## Computed band gaps of crystals of space group Pnma

This table gives the band gaps of 6 crystals of space group Pnma. The values come from rSCAN calculations run in VASP. The structures used here come from an earlier relaxation with PBE. The column with the mean atomic mass comes from the formula alone.

| crystal | mean atomic mass (u) | band gap (eV) |
|---|---|---|
| PtSi | 112 | 0.0 |
| NiSi | 43 | 0.0 |
| In2SiO5 | 42 | 2.6 |
| CoB | 35 | 0.0 |
| Ga2SiO5 | 31 | 3.8 |
| Al2SiO5 | 20 | 5.6 |

A higher mean atomic mass tends to go with a smaller band gap. The rule does not hold for every pair. Against the trend, the band gap of In2SiO5 is larger than that of CoB, at 2.6 eV against 0.0 eV. This holds although the mean atomic mass of In2SiO5 is higher, at 42 u against 35 u.